All values in the table come from r2SCAN+D4 calculations in VASP, and they cover the energy above the bulk, minimum direct gap, effective hole mass and effective electron mass of 7 single layers.

```
crystal   energy above the bulk (J/m²)  minimum direct gap (eV)  hole mass (mₑ)  electron mass (mₑ)
AlSe                              0.18                    3.033           0.751                 0.3
GaSe                              0.23                    2.628           2.903                 0.2
GaInS2                            0.23                    2.538           3.494                 0.2
BiTeI                             0.19                    2.206           0.748                 0.2
Tl2O                              0.28                    1.236           0.245                 0.1
Sb2TeSe2                          0.27                    1.197           0.641                 0.1
Sb2S3                             0.24                    1.168           0.792                 0.2
```

Where the minimum direct gap is larger, the energy above the bulk tends to be lower. Against this, Tl2O has a larger minimum direct gap than Sb2S3 (1.236 eV against 1.168 eV), while its energy above the bulk is higher: 0.28 J/m² against 0.24 J/m². AlSe has the largest minimum direct gap in the table, at 3.033 eV, and Sb2S3 the smallest, at 1.168 eV.